Below are the bulk modulus, mean nearest-neighbour distance and minimum direct gap of 6 crystals that contain hydrogen. They were calculated, not measured. The method was LDA, and the program was Quantum ESPRESSO. The column of mean atomic mass was not calculated. It is derived from each formula.

| crystal | bulk modulus (GPa) | mean nearest-neighbour distance (Å) | mean atomic mass (u) | minimum direct gap (eV) |
|---|---|---|---|---|
| BeH2 (rutile) | 90.1 | 1.5532 | 3.7 | 4.272 |
| MgH2 (rutile) | 54.8 | 1.9049 | 8.8 | 4.367 |
| BaHF (half-Heusler) | 51.5 | 2.6423 | 52.4 | 3.474 |
| LiSrH3 (cubic perovskite) | 50.9 | 2.0021 | 19.5 | 2.541 |
| BaLiH3 (cubic perovskite) | 45.5 | 2.1115 | 29.5 | 2.303 |
| LiH (rock salt) | 40.6 | 1.9551 | 4.0 | 2.539 |

Crystals with a larger minimum direct gap mostly have a higher bulk modulus as well. MgH2 does not fit this pattern when set beside BeH2. Its minimum direct gap is larger, 4.367 eV against 4.272 eV. Its bulk modulus is lower, 54.8 GPa against 90.1 GPa.